**Results for crystals of space group Cmmm that contain sulfur: density and volume per atom**

Each of the 12 crystals of space group Cmmm that contain sulfur in the table has been treated with PET-OMAD-S in UPET, and the density and volume per atom given there are the results of these calculations.

| crystal | density (g/cm³) | volume per atom (Å³) |
|---|---|---|
| W2MoS8O | 3.938 | 25.86 |
| NbSbS4 | 4.198 | 22.60 |
| InSbS4 | 4.304 | 23.46 |
| HfSiS4 | 4.814 | 19.25 |
| MgCdSn2S4 | 4.928 | 21.16 |
| ZrHfS4 | 4.940 | 22.30 |
| Ta2S5 | 5.193 | 23.85 |
| HfMoS4 | 5.593 | 19.93 |
| MoSO | 5.698 | 13.99 |
| RuSO | 6.196 | 13.32 |
| Hg2SnPbS4 | 7.982 | 22.24 |
| PtSO | 9.499 | 14.17 |

Where the volume per atom is larger, the density is usually lower. The tendency is not without exceptions. Thus Ta2S5 has a larger volume per atom than HfSiS4 (23.85 Å³ against 19.25 Å³), yet its density is higher: 5.193 g/cm³ compared with 4.814 g/cm³. Although each atom of Ta2S5 takes up more room than an atom of HfSiS4, Ta2S5 has the higher density. Its atoms are heavier on average, 75 u against 56 u. Density being mean atomic mass divided by volume per atom, this difference in mass decides the matter. It should be kept in mind that calculations like these cannot tell whether all of the crystals can be made. Several exist only on paper.